### Table of lattice parameter b, lattice parameter c, formation energy and volume per atom for crystals of space group Ccce

SevenNet-0 calculations in SevenNet gave the lattice parameter b, lattice parameter c, formation energy and volume per atom listed here for 6 crystals of space group Ccce.

| crystal | b (Å) | c (Å) | formation energy (eV/atom) | volume per atom (Å³) |
|---|---|---|---|---|
| PdSn4 | 11.79 | 6.47 | −0.26 | 24.9 |
| PtSn4 | 11.82 | 6.45 | −0.32 | 24.8 |
| Bi2SeO6 | 15.49 | 5.80 | −1.06 | 14.4 |
| In4Au | 12.39 | 6.39 | −0.13 | 25.6 |
| IrSn4 | 11.58 | 6.41 | −0.23 | 24.0 |
| AuSn4 | 12.44 | 6.51 | −0.10 | 26.5 |

In most cases, a crystal with a higher formation energy also has a larger volume per atom. Compare IrSn4 and PdSn4: the formation energy of IrSn4 is higher (−0.23 eV/atom against −0.26 eV/atom), but its volume per atom is smaller (24.0 Å³ against 24.9 Å³). AuSn4 tops the table in formation energy with −0.10 eV/atom, while Bi2SeO6 is at the bottom with −1.06 eV/atom.